The table below lists the gap between filled and empty levels and defect formation energy of 9 point defects in crystals that contain hydrogen, calculated with PBE in Quantum ESPRESSO 7.5.

| crystal | crystal structure | defect | gap between filled and empty levels (eV) | defect formation energy (eV) |
|---|---|---|---|---|
| CsH | CsCl type | Cs interstitial, cell of 33 atoms | 0.0 | 3.53 |
| LiScCoH5 | P4/nmm | Co-on-Li antisite, cell of 32 atoms | 0.0 | 2.73 |
| Ba3Na2SrLi2H12 | P-4m2 | Li-on-Na antisite, cell of 40 atoms | 1.9 | -0.91 |
| CsLiH4SO5 | Cm | H vacancy (site 2 of 3), cell of 23 atoms | 0.3 | 2.68 |
| FeH4Cl2O2 | C2/m | H vacancy, cell of 35 atoms | 0.0 | 0.73 |
| MgH2SeO5 | C2/c | Se-on-Mg antisite, cell of 36 atoms | 1.6 | 7.52 |
| AlH3S3 | P2_12_12_1 | S vacancy (site 1 of 3), cell of 27 atoms | 2.8 | 1.40 |
| ScHF2 | P4/mmm | Cu interstitial, cell of 33 atoms | 0.0 | 2.11 |
| MgMoH2O5 | P-1 | Mo vacancy, cell of 35 atoms | 2.3 | 11.07 |

Within this set, knowing the gap between filled and empty levels of a crystal says little about its defect formation energy. Defect energies are given for neutral defects, with atoms exchanged with the pure elements.